Crystals that contain sodium: elastic constant C12, formation energy and elastic constant C11

Values of elastic constant C12, formation energy and elastic constant C11 are given for 9 crystals that contain sodium. All were calculated with PBE in VASP 6.6.1.

| crystal | structure | C12 (GPa) | formation energy (eV/atom) | C11 (GPa) |
|---|---|---|---|---|
| NaLi2F3 | I4/mmm | 27.89 | -2.824 | 102.75 |
| Na3Ag2Cl5 | R-3m | 24.28 | -1.274 | 43.97 |
| NaLiLa2Se4 | P4/mmm | 23.15 | -1.673 | 94.95 |
| Na3CuI4 | P-43m | 12.97 | -1.035 | 17.11 |
| RbNaAu2 | Heusler | 11.58 | -0.160 | 25.27 |
| Na2LiSbI6 | P4/m | 9.80 | -0.885 | 13.63 |
| KNaLi2Se2 | P4mm | 7.70 | -1.183 | 54.95 |
| Na3SI | Pm-3m | 6.61 | -1.152 | 43.26 |
| Rb2Na2PBr | P4mm | 1.95 | -0.754 | 32.18 |

NaLi2F3 has the lowest formation energy in the table, at -2.824 eV/atom. The highest formation energy, -0.160 eV/atom, is found for RbNaAu2. A higher formation energy mostly goes with a lower elastic constant C11 in this set. Against the trend, RbNaAu2, although its formation energy (-0.160 eV/atom) is higher than that of Na2LiSbI6 (-0.885 eV/atom), has an elastic constant C11 of 25.27 GPa, which is higher than the 13.63 GPa of Na2LiSbI6. Rb2Na2PBr and Na3CuI4 also depart from the tendency. Rb2Na2PBr has the higher formation energy (-0.754 eV/atom vs. -1.035 eV/atom) but the higher elastic constant C11 (32.18 GPa vs. 17.11 GPa). Averaged over the 4 crystals that contain lithium, the formation energy is -1.641 eV/atom. Over the others it is -0.875 eV/atom.